We calculated the density, longitudinal speed of sound, transverse speed of sound and Poisson's ratio of 16 crystals that contain oxygen with MACE-MPA-0. The calculations were run in MACE. The results are in the table.

| crystal | structure | density (g/cm³) | longitudinal speed of sound (km/s) | transverse speed of sound (km/s) | Poisson's ratio |
|---|---|---|---|---|---|
| TiSi2GeO8 | C2 | 2.52 | 4.62 | 3.25 | 0.008 |
| BeSeO4 | I-4 | 3.09 | 4.84 | 3.06 | 0.165 |
| HfSi2GeO8 | Pm | 6.33 | 8.28 | 4.81 | 0.245 |
| BaGe2PbO6 | Fm-3m | 7.90 | 5.95 | 3.38 | 0.261 |
| Ca2SnO4 | Pbam | 4.62 | 6.57 | 3.63 | 0.281 |
| Cd2Bi2O7 | Fd-3m | 7.84 | 4.70 | 2.59 | 0.281 |
| TiNbPb2O6 | P4mm | 7.83 | 3.45 | 1.84 | 0.301 |
| ZrHfSiSnO8 | Pmmm | 6.42 | 7.19 | 3.80 | 0.306 |
| Y2PTe2O | P-3m1 | 6.14 | 4.40 | 2.32 | 0.308 |
| Sc2Ga3In3O12 | R3 | 5.95 | 6.47 | 3.35 | 0.318 |
| Sc3BiO6 | R-3 | 5.57 | 6.10 | 3.08 | 0.330 |
| Ca2HfGeO6 | Fm-3m | 5.83 | 6.65 | 3.34 | 0.332 |
| LaSc2AlO6 | R32 | 4.59 | 6.67 | 3.35 | 0.332 |
| Ca2Cr2O5 | P4/mmm | 3.92 | 7.04 | 3.52 | 0.334 |
| MgZn5Al3GaO12 | Cm | 4.73 | 6.95 | 3.32 | 0.352 |
| Pd4Se3O | I-42m | 7.39 | 3.56 | 1.39 | 0.411 |

In this table, the density and the longitudinal speed of sound do not seem to be related. The density of BaGe2PbO6 (7.90 g/cm³) is close to that of TiNbPb2O6 (7.83 g/cm³). The longitudinal speed of sound is not close, though. It is 5.95 km/s for BaGe2PbO6 and 3.45 km/s for TiNbPb2O6.